Results for the mean nearest-neighbour distance, density of states near the Fermi level and formation energy of crystals of space group I4/mmm

Using VASP and PBEsol, we determined the mean nearest-neighbour distance, density of states near the Fermi level and formation energy of 8 crystals of space group I4/mmm. The table summarizes these results. Values of the mean atomic mass were taken from the formula of each crystal rather than from the calculations.

| crystal | mean nearest-neighbour distance (Å) | DOS within 0.2 eV of the Fermi level (states/eV per atom) | formation energy (eV/atom) | mean atomic mass (u) |
|---|---|---|---|---|
| Mg2InPO2 | 2.19 | 0.1 | -1.60 | 38 |
| MgIn2O4 | 1.96 | 0.1 | -1.56 | 45 |
| TaNb2C3 | 2.21 | 0.3 | -0.66 | 67 |
| In2AuSn2 | 3.11 | 0.4 | -0.05 | 133 |
| NiCu3 | 2.49 | 0.4 | 0.01 | 62 |
| LuGa2Ni2 | 2.47 | 0.7 | -0.54 | 86 |
| Ti2In | 2.85 | 1.1 | -0.18 | 70 |
| Ni4Ru5 | 2.57 | 1.1 | 0.12 | 82 |

In general, a larger mean nearest-neighbour distance went together with a higher formation energy, although not in every case. One deviation concerned In2AuSn2 and Ni4Ru5. Although In2AuSn2 had the larger mean nearest-neighbour distance, with 3.11 Å against 2.57 Å, its formation energy (-0.05 eV/atom) was lower than that of Ni4Ru5 (0.12 eV/atom). The formation energy of Mg2InPO2 (-1.60 eV/atom) and that of TaNb2C3 (-0.66 eV/atom) differed clearly, although their mean nearest-neighbour distance was nearly the same, at 2.19 Å and 2.21 Å. Of the crystals listed, In2AuSn2 had the largest mean nearest-neighbour distance (3.11 Å) and MgIn2O4 the smallest (1.96 Å).